A comparison of effective hole mass and minimum direct gap among crystals that contain oxygen

This screening covered 19 crystals that contain oxygen. Their effective hole mass and minimum direct gap were computed with vdW-DF-cx in SIESTA and are collected in the table. All calculations start from structures previously relaxed with r2SCAN. Keep in mind that the mean atomic mass is taken from the formula and is not an output of the calculations.

```
crystal,hole mass (mₑ),minimum direct gap (eV),mean atomic mass (u)
SnSiO4 (P2),2.817,2.7,35.1
Ge3SnO7 (C2),1.821,2.1,40.8
ScAu2BiO4 (P-3m1),1.351,1.9,89.0
InCu7O4 (C2/m),1.387,0.6,52.0
BaLi2Ta2O7 (I4/mmm),1.401,2.5,52.1
LaLu2YO6 (P4/mmm),0.799,1.1,67.4
CaGeH2O4 (I-42d),2.658,4.4,22.3
Cu7AgO4 (C2/m),0.784,0.5,51.4
LiCu7O4 (C2/m),0.470,0.9,43.0
ZnGe3O7 (C2),1.734,2.3,35.9
LaYSc2O6 (P4/mmm),0.716,2.6,41.4
La3Ti2N3O4 (I-4m2),0.610,1.0,51.5
MgGe3O7 (C2),4.008,3.0,32.2
V2ZnO6 (C2/m),1.242,2.3,29.3
ZnSnO3 (R32),1.652,1.4,46.4
GePbH2O4 (I-42d),1.967,4.1,43.2
NaSbO2 (C2/c),0.899,1.4,44.2
HfO2 (P2_1/c),2.540,4.1,70.2
MgZn5O6 (C222),0.573,1.2,37.3
```

Where the minimum direct gap is larger, the effective hole mass is usually larger too. LaYSc2O6 goes against the trend when set beside ZnSnO3. Its minimum direct gap is larger, 2.6 eV against 1.4 eV, while its effective hole mass is smaller, 0.716 mₑ against 1.652 mₑ. MgZn5O6 and InCu7O4 also go against the tendency: MgZn5O6 has the larger minimum direct gap (1.2 eV against 0.6 eV), yet its effective hole mass is smaller than that of InCu7O4 (0.573 mₑ against 1.387 mₑ). The largest effective hole mass in the table, 4.008 mₑ, is found for MgGe3O7. At the other end, LiCu7O4 has the smallest effective hole mass, 0.470 mₑ. Mean effective hole mass: 2.438 mₑ for the 5 crystals that contain germanium, 1.232 mₑ for all others.